In this table you will find 6 crystals that contain copper. I computed their longitudinal speed of sound and transverse speed of sound with SevenNet-l3i5, running SevenNet 0.13.0. One column differs from the others: the mean atomic mass is given by the formula, not by the calculations.

| crystal | mean atomic mass (u) | longitudinal speed of sound (km/s) | transverse speed of sound (km/s) |
|---|---|---|---|
| CuAgHgI4 (P222) | 125.66 | 1.9 | 1.03 |
| ZnCuO2 (P3m1) | 40.23 | 4.8 | 1.64 |
| MgZnCdCuO4 (Pm) | 41.20 | 5.1 | 2.22 |
| CoCuRu2 (Pmmm) | 81.15 | 5.5 | 2.49 |
| Al2CuIr (Cmmm) | 77.43 | 5.1 | 2.60 |
| AlCuO2 (R-3m) | 30.63 | 7.3 | 3.81 |

If I compare two crystals from the table, the one with the higher transverse speed of sound more often than not has the higher longitudinal speed of sound. Compare Al2CuIr and CoCuRu2. The transverse speed of sound is 2.60 km/s for Al2CuIr and 2.49 km/s for CoCuRu2, the longitudinal speed of sound 5.1 km/s and 5.5 km/s. Here the crystal with the higher transverse speed of sound has the lower longitudinal speed of sound, contrary to the trend. I find the highest transverse speed of sound for AlCuO2, at 3.81 km/s, and the lowest for CuAgHgI4, at 1.03 km/s.